Lattice parameter a and formation energy of crystals of space group P-3m1 that contain hydrogen

Below are 13 crystals of space group P-3m1 that contain hydrogen. For each, the table gives lattice parameter a and formation energy, calculated with PET-OMat-S in UPET.

| crystal | a (Å) | formation energy (eV/atom) |
|---|---|---|
| Ga2PbH2 | 4.40 | 0.21 |
| Na3As2PH18 | 6.50 | 0.19 |
| Na3AsP2H18 | 6.45 | 0.12 |
| Al2GaH9 | 4.88 | 0.08 |
| SrMg2CdH8 | 5.21 | 0.04 |
| Sc2GaH9 | 5.31 | -0.01 |
| Y2GaH9 | 5.62 | -0.06 |
| NaLiMg2Pd2H6 | 5.00 | -0.21 |
| SrCaMg2H8 | 5.64 | -0.22 |
| SrMg2FeH8 | 4.48 | -0.40 |
| SrGa2H2 | 4.44 | -0.41 |
| BaGa2H2 | 4.58 | -0.43 |
| Ba2NaLiPd2H6 | 5.97 | -0.45 |

In this table, lattice parameter a and formation energy show no clear relation. Compare Ga2PbH2 with SrMg2FeH8. Their lattice parameter a values, 4.40 Å and 4.48 Å, nearly match. Their formation energy values, 0.21 eV/atom and -0.40 eV/atom, clearly do not.